Table of net spin moment per atom and density of states near the Fermi level: films that contain chromium

I used CP2K with LDA to calculate the net spin moment per atom and density of states near the Fermi level of the 11 films that contain chromium in this table. Before these calculations I had relaxed all crystal structures with PBEsol.

```
crystal,crystal structure,film,net moment per atom (μB),DOS within 0.2 eV of the Fermi level (states/eV per atom)
Ti2CrN3(001),Immm,17.5 Å,0.00,0.846
Cr2SbTe(11-20),P-6m2,4.0 Å,1.65,0.598
CrO2(100),P4_2/mnm,4.4 Å,0.67,0.373
Cr3B2(101),P4/mbm,5.1 Å,0.06,0.904
CrTe(10-10),NiAs type,3.5 Å,1.99,0.347
CrSn2(0001),P6_422,5.0 Å,1.31,0.573
Cr6Co(111),–,"11 Å, Co at the surface",0.00,1.208
CrMoSi2(001),P2_1,4.7 Å,0.01,0.876
CrSb(10-10),NiAs type,6.8 Å,1.49,0.545
ZrCrCN(11-20),P3m1,9.1 Å,0.00,0.747
CrB2(11-20),P6/mmm,5.9 Å,0.12,0.424
```

Of all entries, Cr6Co(111) comes out with the highest density of states near the Fermi level (1.208 states/eV per atom). The lowest density of states near the Fermi level is that of CrTe(10-10), at 0.347 states/eV per atom. Sorting by density of states near the Fermi level roughly reverses the order by net spin moment per atom, since higher densities of states near the Fermi level tend to come with smaller net spin moments per atom. An exception is Cr2SbTe(11-20): its density of states near the Fermi level is higher than that of CrO2(100) (0.598 states/eV per atom against 0.373 states/eV per atom), yet its net spin moment per atom is larger (1.65 μB against 0.67 μB).